Listed: density and mean nearest-neighbour distance of 16 crystals that contain germanium, computed with rVV10 in the unnamed code. Mean atomic masses are taken from the formulas, not from the calculations.

```json
[
  {"crystal": "Si2Ge2PbC (P3m1)", "density (g/cm³)": 5.930, "mean nearest-neighbour distance (Å)": 2.29, "mean atomic mass (u)": 70.1},
  {"crystal": "GeTe (Ibam)", "density (g/cm³)": 4.460, "mean nearest-neighbour distance (Å)": 2.82, "mean atomic mass (u)": 100.1},
  {"crystal": "Ge3Sn3Te3SeS2 (Cm)", "density (g/cm³)": 5.359, "mean nearest-neighbour distance (Å)": 2.83, "mean atomic mass (u)": 91.7},
  {"crystal": "Ge3SnSe3S (Pm)", "density (g/cm³)": 4.994, "mean nearest-neighbour distance (Å)": 2.59, "mean atomic mass (u)": 75.7},
  {"crystal": "InGeTe3 (R-3)", "density (g/cm³)": 5.756, "mean nearest-neighbour distance (Å)": 2.69, "mean atomic mass (u)": 114.0},
  {"crystal": "GeSnO4 (P-3m1)", "density (g/cm³)": 5.610, "mean nearest-neighbour distance (Å)": 2.05, "mean atomic mass (u)": 42.6},
  {"crystal": "GaGeBi3Se7 (P3m1)", "density (g/cm³)": 6.680, "mean nearest-neighbour distance (Å)": 2.85, "mean atomic mass (u)": 110.2},
  {"crystal": "Ge2TeSe (Pmc2_1)", "density (g/cm³)": 5.265, "mean nearest-neighbour distance (Å)": 2.67, "mean atomic mass (u)": 88.0},
  {"crystal": "Si3GeSnC3 (P3m1)", "density (g/cm³)": 4.407, "mean nearest-neighbour distance (Å)": 2.03, "mean atomic mass (u)": 39.0},
  {"crystal": "GeH9C3Cl (P2_1/m)", "density (g/cm³)": 1.674, "mean nearest-neighbour distance (Å)": 1.24, "mean atomic mass (u)": 10.9},
  {"crystal": "GeSb2Se4 (R3m)", "density (g/cm³)": 5.503, "mean nearest-neighbour distance (Å)": 2.83, "mean atomic mass (u)": 90.3},
  {"crystal": "GeSnSe4 (P-3m1)", "density (g/cm³)": 5.578, "mean nearest-neighbour distance (Å)": 2.72, "mean atomic mass (u)": 84.5},
  {"crystal": "Ge6Sn2TeSe6S (Cm)", "density (g/cm³)": 5.139, "mean nearest-neighbour distance (Å)": 2.63, "mean atomic mass (u)": 81.7},
  {"crystal": "In2GeBi2Te7 (P-3m1)", "density (g/cm³)": 6.692, "mean nearest-neighbour distance (Å)": 3.06, "mean atomic mass (u)": 134.5},
  {"crystal": "Ge2C3 (R-3m)", "density (g/cm³)": 5.189, "mean nearest-neighbour distance (Å)": 1.79, "mean atomic mass (u)": 36.3},
  {"crystal": "GeSe2 (CdI2 type)", "density (g/cm³)": 5.421, "mean nearest-neighbour distance (Å)": 2.64, "mean atomic mass (u)": 76.9}
]
```

At 3.06 Å, the mean nearest-neighbour distance of In2GeBi2Te7 is the largest in the table. The smallest is that of GeH9C3Cl, at 1.24 Å. Where the mean atomic mass is higher, the mean nearest-neighbour distance is usually larger as well. The trend is not followed by InGeTe3 and GeSb2Se4. The mean atomic mass of InGeTe3 is higher (114.0 u, against 90.3 u for GeSb2Se4), while the mean nearest-neighbour distance of InGeTe3, at 2.69 Å, is smaller than the 2.83 Å of GeSb2Se4.